**Indium-doped crystals: calculated substitution energy and distance to the site's neighbours**

Using VASP at the PBE level, we calculated the substitution energy and distance to the site's neighbours of 10 indium-doped crystals. The results are tabulated below.

```json
[
  {"crystal": "KAgMo2C2", "crystal structure": "P-6m2", "defect": "In-doped, cell of 24 atoms", "substitution energy (eV)": -0.97, "mean distance to neighbours (Å)": 3.10},
  {"crystal": "Mg3ZnN", "crystal structure": "Pm-3m", "defect": "In-doped, cell of 35 atoms", "substitution energy (eV)": -0.06, "mean distance to neighbours (Å)": 3.07},
  {"crystal": "BiSbTe3", "crystal structure": "–", "defect": "In-doped, sheet, cell of 20 atoms", "substitution energy (eV)": 0.06, "mean distance to neighbours (Å)": 3.07},
  {"crystal": "Si5Sn", "crystal structure": "P2/m", "defect": "In-doped, cell of 24 atoms", "substitution energy (eV)": 0.45, "mean distance to neighbours (Å)": 2.62},
  {"crystal": "Zn2HgSn3P6", "crystal structure": "P-4m2", "defect": "In-doped, cell of 24 atoms", "substitution energy (eV)": 0.35, "mean distance to neighbours (Å)": 2.57},
  {"crystal": "Si7Ge3", "crystal structure": "C2", "defect": "In-doped, cell of 30 atoms", "substitution energy (eV)": 1.29, "mean distance to neighbours (Å)": 2.56},
  {"crystal": "SiSnC2", "crystal structure": "R3m", "defect": "In-doped, cell of 28 atoms", "substitution energy (eV)": 2.30, "mean distance to neighbours (Å)": 2.26},
  {"crystal": "HfTiSi2C4", "crystal structure": "P3m1", "defect": "In-doped, cell of 32 atoms", "substitution energy (eV)": 2.76, "mean distance to neighbours (Å)": 2.23},
  {"crystal": "Sc2Si2O7", "crystal structure": "C2/m", "defect": "In-doped, cell of 33 atoms", "substitution energy (eV)": 5.11, "mean distance to neighbours (Å)": 2.21},
  {"crystal": "ZrHfSi2O8", "crystal structure": "I-4m2", "defect": "In-doped, cell of 48 atoms", "substitution energy (eV)": 7.93, "mean distance to neighbours (Å)": 1.99}
]
```

At 3.10 Å, the distance to the site's neighbours of In-doped KAgMo2C2 is the largest in the set. At the other end, In-doped ZrHfSi2O8 has a distance to the site's neighbours of 1.99 Å. Sorting the table by distance to the site's neighbours shows the substitution energy generally decreasing, with some exceptions. Compare In-doped Si5Sn with In-doped Zn2HgSn3P6: the former has the larger distance to the site's neighbours, at 2.62 Å against 2.57 Å, but its substitution energy of 0.45 eV is higher than the 0.35 eV of In-doped Zn2HgSn3P6. Averaged over the 6 crystals that contain silicon, the distance to the site's neighbours is 2.31 Å. The remaining crystals average 2.95 Å. The energies below are for neutral defects, taking the pure elements as the source and sink of the exchanged atoms.